# Calculated elastic constant C12 and minimum optical phonon frequency: crystals that contain sodium

The elastic constant C12 and minimum optical phonon frequency in the following table are calculated values. They were obtained with MACE-MPA-0 in MACE for 10 crystals that contain sodium. The mean atomic mass in the table is not a result of the calculations. It follows directly from the chemical formula.

```
crystal        structure  C12 (GPa)  mean atomic mass (u)  min. optical phonon at Γ (cm⁻¹)
KNaO        half-Heusler      11.39                 26.03                           160.41
Na2LiSbO4          P-6m2      89.01                 29.83                            95.88
NaLaO2          I4_1/amd      82.93                 48.47                            85.05
Na2LaNdO4          I-4m2      87.86                 49.14                            76.37
Na2Li4InSb          R-3m      14.90                 38.79                            62.47
NaLu2CuO4          I-4m2     176.87                 62.56                            55.02
Na3TaS4            P-43m       3.10                 47.27                            53.81
Na3LiBr4           P-43m      14.41                 49.44                            40.83
NaAlH4             I-4m2      23.70                  9.00                          -272.94
NaScZr2O6          Fm-3m      75.30                 34.64                          -319.00
```

If you sort the crystals by elastic constant C12, the minimum optical phonon frequency column shows no clear pattern. With 160.41 cm⁻¹, the minimum optical phonon frequency of KNaO is the highest in this table. The minimum optical phonon frequency of NaScZr2O6, -319.00 cm⁻¹, is the lowest.

Frequencies listed with a minus sign are imaginary frequencies. When one appears, the structure is not stable in the form given here.